### Calculated density of states near the Fermi level, mean nearest-neighbour distance and density of crystals that contain niobium

Calculations with AM05 in VASP supply the density of states near the Fermi level, mean nearest-neighbour distance and density of the 12 crystals that contain niobium gathered in the following table. The mean atomic mass in the table is not a result of the calculations but follows from the formula. Not all of these crystals are necessarily makeable, and calculations of this kind do not settle the question. Some exist only on paper.

```json
[
  {"crystal": "NbW2Mo (P2/m)", "DOS within 0.2 eV of the Fermi level (states/eV per atom)": 0.414, "mean nearest-neighbour distance (Å)": 2.726, "density (g/cm³)": 14.570, "mean atomic mass (u)": 139},
  {"crystal": "TiNbAl2Pt4 (P4/mmm)", "DOS within 0.2 eV of the Fermi level (states/eV per atom)": 0.768, "mean nearest-neighbour distance (Å)": 2.717, "density (g/cm³)": 13.538, "mean atomic mass (u)": 122},
  {"crystal": "NbRu (CsCl type)", "DOS within 0.2 eV of the Fermi level (states/eV per atom)": 1.519, "mean nearest-neighbour distance (Å)": 2.713, "density (g/cm³)": 10.474, "mean atomic mass (u)": 97},
  {"crystal": "YNbSi4 (I4/mmm)", "DOS within 0.2 eV of the Fermi level (states/eV per atom)": 0.571, "mean nearest-neighbour distance (Å)": 2.623, "density (g/cm³)": 4.480, "mean atomic mass (u)": 49},
  {"crystal": "TiNbAl2Ni4 (P4/mmm)", "DOS within 0.2 eV of the Fermi level (states/eV per atom)": 0.836, "mean nearest-neighbour distance (Å)": 2.538, "density (g/cm³)": 7.032, "mean atomic mass (u)": 54},
  {"crystal": "Nb2SnC (P6_3/mmc)", "DOS within 0.2 eV of the Fermi level (states/eV per atom)": 0.442, "mean nearest-neighbour distance (Å)": 2.385, "density (g/cm³)": 8.412, "mean atomic mass (u)": 79},
  {"crystal": "TiNbCl6 (Fm-3m)", "DOS within 0.2 eV of the Fermi level (states/eV per atom)": 0.636, "mean nearest-neighbour distance (Å)": 2.381, "density (g/cm³)": 2.669, "mean atomic mass (u)": 44},
  {"crystal": "Zr2NbN3 (P-3m1)", "DOS within 0.2 eV of the Fermi level (states/eV per atom)": 0.373, "mean nearest-neighbour distance (Å)": 2.242, "density (g/cm³)": 7.722, "mean atomic mass (u)": 53},
  {"crystal": "TaNbS8 (P422)", "DOS within 0.2 eV of the Fermi level (states/eV per atom)": 0.219, "mean nearest-neighbour distance (Å)": 2.242, "density (g/cm³)": 4.814, "mean atomic mass (u)": 53},
  {"crystal": "Hf2NbN3 (P-3m1)", "DOS within 0.2 eV of the Fermi level (states/eV per atom)": 0.330, "mean nearest-neighbour distance (Å)": 2.211, "density (g/cm³)": 12.282, "mean atomic mass (u)": 82},
  {"crystal": "HfNb2N3 (P-3m1)", "DOS within 0.2 eV of the Fermi level (states/eV per atom)": 0.403, "mean nearest-neighbour distance (Å)": 2.200, "density (g/cm³)": 10.506, "mean atomic mass (u)": 68},
  {"crystal": "NbSnPb2O6 (P4/mmm)", "DOS within 0.2 eV of the Fermi level (states/eV per atom)": 0.391, "mean nearest-neighbour distance (Å)": 2.192, "density (g/cm³)": 8.813, "mean atomic mass (u)": 72}
]
```

Between TaNbS8 and NbRu lies the full spread in density of states near the Fermi level, from 0.219 states/eV per atom to 1.519 states/eV per atom. Where the mean nearest-neighbour distance is larger, the density of states near the Fermi level is usually higher too. For NbW2Mo, the mean nearest-neighbour distance of 2.726 Å exceeds the 2.538 Å of TiNbAl2Ni4, yet its density of states near the Fermi level is lower, 0.414 states/eV per atom against 0.836 states/eV per atom, contrary to the trend. Despite almost equal mean nearest-neighbour distances, 2.717 Å for TiNbAl2Pt4 and 2.713 Å for NbRu, the two differ clearly in density of states near the Fermi level: 0.768 states/eV per atom against 1.519 states/eV per atom.